Quantum ESPRESSO 7.5 calculations with PBEsol gave the density of states near the Fermi level and defect formation energy of the 11 phosphorus vacancies tabulated below.

```
crystal   crystal structure                                                                 defect  DOS within 0.4 eV of the Fermi level (states/eV per atom)  defect formation energy (eV)
BaRu2P2              I4/mmm                                            P vacancy, cell of 24 atoms                                                      0.550                           5.0
TaWMo4P6               Pmm2                              P vacancy (site 3 of 4), cell of 23 atoms                                                      0.522                           3.5
WMoAsP3                  Cm                              P vacancy (next to 1 P), cell of 35 atoms                                                      0.349                           3.4
ScP               rock salt                                            P vacancy, cell of 31 atoms                                                      0.252                           2.9
NbSiP                P4/nmm                                            P vacancy, cell of 23 atoms                                                      0.278                           2.8
BaIr2P2              I4/mmm                                            P vacancy, cell of 24 atoms                                                      0.443                           2.2
CaPd2P2              I4/mmm                                            P vacancy, cell of 24 atoms                                                      0.413                           2.0
B3PN2                  P3m1                                            P vacancy, cell of 23 atoms                                                      0.136                           2.0
NiMoP2                P-3m1  P vacancy, +0.8% biaxial strain in the (0001) plane, cell of 35 atoms                                                      0.392                           1.9
Ga2PN                   R3m                                            P vacancy, cell of 27 atoms                                                      0.102                           0.9
InBP2                   R3m                              P vacancy (4-fold site), cell of 27 atoms                                                      0.136                          −0.5
```

Of these crystals, the P vacancy in BaRu2P2 has the highest defect formation energy, at 5.0 eV, and the P vacancy in InBP2 the lowest defect formation energy, at −0.5 eV. Crystals with a higher defect formation energy mostly have a higher density of states near the Fermi level. The tendency fails for the P vacancy in ScP compared with the P vacancy in CaPd2P2: defect formation energy 2.9 eV against 2.0 eV, yet density of states near the Fermi level 0.252 states/eV per atom against 0.413 states/eV per atom, so its density of states near the Fermi level is lower despite its higher defect formation energy.

Defect energies are for neutral defects, with atoms exchanged with the pure elements.